## Crystals that contain aluminium: band gap, formation energy, mean nearest-neighbour distance and density

We worked through 18 crystals that contain aluminium in VASP, computing the band gap, formation energy, mean nearest-neighbour distance and density of each with rSCAN, and the results went into the table below.

```
crystal               band gap (eV)  formation energy (eV/atom)  mean nearest-neighbour distance (Å)  density (g/cm³)
TaAl10W (P312)                  0.0                       -0.19                                2.747             5.68
AlGaBiP (Pmm2)                  0.0                       -0.19                                2.499             5.42
Al2Cu (antifluorite)            0.0                       -0.21                                2.480             4.15
AlSb (zinc blende)              1.5                       -0.27                                2.677             4.18
Al5Mo (P6_322)                  0.0                       -0.28                                2.735             4.23
Al4As3P (Pm-3m)                 0.0                       -0.30                                2.600             4.30
AlBPN (Pmm2)                    0.0                       -0.43                                1.784             3.10
Al2NiCu (Heusler)               0.0                       -0.46                                2.513             5.99
Al4SbAsP2 (P-42m)               0.9                       -0.55                                2.439             3.29
Hf3AlC (Pm-3m)                  0.0                       -0.59                                2.402            10.92
AlGaPN (Pmm2)                   0.0                       -0.64                                2.064             3.90
Al3As2P (P3m1)                  1.7                       -0.68                                2.410             3.29
AlAsO4 (P3_221)                 4.9                       -2.23                                1.691             3.35
BaAl2SnO6 (P4/mmm)              0.0                       -2.52                                1.999             6.37
SrAl2SnO6 (P4/mmm)              0.0                       -2.57                                1.981             5.84
Ba2TaAlO6 (P4/mmm)              1.2                       -3.25                                2.137             7.42
LaYAl2O6 (P4/mmm)               3.7                       -3.65                                2.006             6.06
La2ScAlO6 (R-3)                 4.9                       -3.78                                2.028             6.16
```

For mean nearest-neighbour distance, the range ran from 1.691 Å for AlAsO4 up to 2.747 Å for TaAl10W. On the whole, mean nearest-neighbour distance and formation energy moved together here. Where the mean nearest-neighbour distance was larger, the formation energy was mostly higher. One exception was Ba2TaAlO6 against AlBPN. Ba2TaAlO6 had the larger mean nearest-neighbour distance (2.137 Å against 1.784 Å), yet its formation energy was lower, -3.25 eV/atom against -0.43 eV/atom.

Whether each of these crystals can be made was not something these calculations could answer, and some of them exist only on paper.